The table lists maximum gap near the Fermi level and maximum atomic spin moment for 16 point defects in crystals that contain aluminium, calculated with PBE in GPAW 26.7.0.

| crystal | crystal structure | defect | max. gap near the Fermi level (eV) | max. spin moment of an atom (μB) |
|---|---|---|---|---|
| AlP | zinc blende | P vacancy, cell of 53 atoms | 1.13 | 0.04 |
| ScAlIn2N4 | P-42m | 25% Cd | 1.03 | 0.08 |
| AlF3 | Cmcm | F vacancy (site 4 of 4), cell of 23 atoms | 4.61 | 0.10 |
| NaAlO2 | R-3m | Cd-doped, +1.2% biaxial strain in the (0001) plane, cell of 28 atoms | 3.56 | 0.12 |
| AlN | rock salt | N interstitial, cell of 33 atoms | 3.53 | 0.12 |
| ScAlN2 | P3m1 | S-doped, cell of 36 atoms | 2.50 | 0.14 |
| InAlN2 | P3m1 | 6.25% C | 0.43 | 0.16 |
| AlAs | zinc blende | Al-on-As antisite, cell of 32 atoms | 0.55 | 0.18 |
| LiAl5S8 | F-43m | Al vacancy (6-fold site), cell of 27 atoms | 1.30 | 0.26 |
| Al2O3 | R-3 | 6.25% Ge | 3.17 | 0.29 |
| ScAlMgO4 | R3m | Al vacancy, cell of 27 atoms | 3.84 | 0.29 |
| AlIn3O6 | R3 | In vacancy (site 2 of 3), cell of 39 atoms | 1.27 | 0.31 |
| Sc2AlInO6 | R3 | Sc vacancy (site 2 of 2), cell of 39 atoms | 3.18 | 0.33 |
| AlCuS2 | I-42d | Ni-doped, cell of 32 atoms | 1.06 | 0.73 |
| La2CrAlO6 | R-3 | Cr vacancy, cell of 39 atoms | 1.09 | 1.88 |
| AlFeBi2O6 | R3 | F interstitial, cell of 31 atoms | 0.47 | 3.93 |

The F vacancy in AlF3 has the largest maximum gap near the Fermi level in the table (4.61 eV), and InAlN2 with 6.25% C has the smallest maximum gap near the Fermi level (0.43 eV). A plot of maximum gap near the Fermi level against maximum atomic spin moment for these crystals would show scatter rather than a trend.